This log entry collects the band gaps of 13 crystals of space group P-3m1, calculated at the PBE+D3(BJ) level in VASP 6.6.1. The geometries used here come from an earlier relaxation with PBEsol. Unlike the other columns, the mean atomic mass was not obtained from the calculations. It follows from the formula.

| crystal | band gap (eV) | mean atomic mass (u) |
|---|---|---|
| CuAuSb2 | 0.00 | 126 |
| CdCu2SnO4 | 0.00 | 53 |
| ZnCd2O3 | 0.00 | 56 |
| Ga4In2Au3 | 0.00 | 122 |
| Li5Al4 | 0.00 | 16 |
| SrMg2Bi2 | 0.55 | 111 |
| AlInCu2O4 | 0.74 | 42 |
| MgZn2O3 | 1.93 | 34 |
| Li2SnN2 | 2.10 | 32 |
| La2SO2 | 3.10 | 68 |
| Mg2ZnO3 | 3.13 | 27 |
| Cs2MgCdBr6 | 3.39 | 88 |
| CsKBr2 | 4.41 | 83 |

No clear relation between band gap and mean atomic mass shows up in this table. Among the 3 crystals that contain copper, the mean band gap comes to 0.25 eV, while the others have a mean of 1.86 eV.